The table lists 18 films with (010) faces with their surface energy and mean nearest-neighbour distance. I calculated all values with PET-OMat-S in UPET.

| crystal | crystal structure | film | surface energy (J/m²) | mean nearest-neighbour distance (Å) |
|---|---|---|---|---|
| CoNiRu(010) | P2_1/m | 5.1 Å | 2.502 | 2.416 |
| Pd2Ir(010) | Cmmm | 11.6 Å | 2.311 | 2.706 |
| MnIrSi(010) | Pnma | 5.8 Å | 2.210 | 2.437 |
| Ni4SiGe(010) | Pmn2_1 | 15.0 Å | 1.853 | 2.331 |
| TiTa(010) | Cmmm | 11.5 Å | 1.813 | 2.753 |
| Ga3AlN4(010) | C2/m | 6.0 Å | 1.767 | 1.951 |
| Ni2Ge(010) | Pnma | 5.8 Å | 1.558 | 2.387 |
| Ni2SiGe(010) | Pmn2_1 | 5.2 Å | 1.499 | 2.340 |
| ZrHf2Ti2N5(010) | Imm2 | 6.6 Å | 1.084 | 2.166 |
| FeSb2(010) | Pnnm | 6.4 Å | 0.882 | 2.576 |
| CeSi(010) | Pnma | 3.8 Å | 0.877 | 2.658 |
| GaIn2AsN2(010) | Imm2 | 5.6 Å | 0.874 | 2.162 |
| Al3Ag(010) | R-3m | 7.2 Å | 0.848 | 2.735 |
| AlGaInP3(010) | Cm | 5.9 Å | 0.760 | 2.388 |
| MgAl2(010) | Cmmm | 18.9 Å | 0.697 | 2.899 |
| TaTlS3(010) | Pnma | 5.3 Å | 0.273 | 2.395 |
| Li4BrCl3(010) | C2/m | 3.6 Å | 0.179 | 2.309 |
| CuSe2(010) | Pnnm | 6.1 Å | 0.084 | 2.441 |

The surface energy is highest for CoNiRu(010) and lowest for CuSe2(010), at 2.502 J/m² and 0.084 J/m² respectively. There is no evident trend connecting the surface energy with the mean nearest-neighbour distance in these data. Mean surface energy: 1.853 J/m² for the 4 crystals that contain nickel, 1.047 J/m² for all others.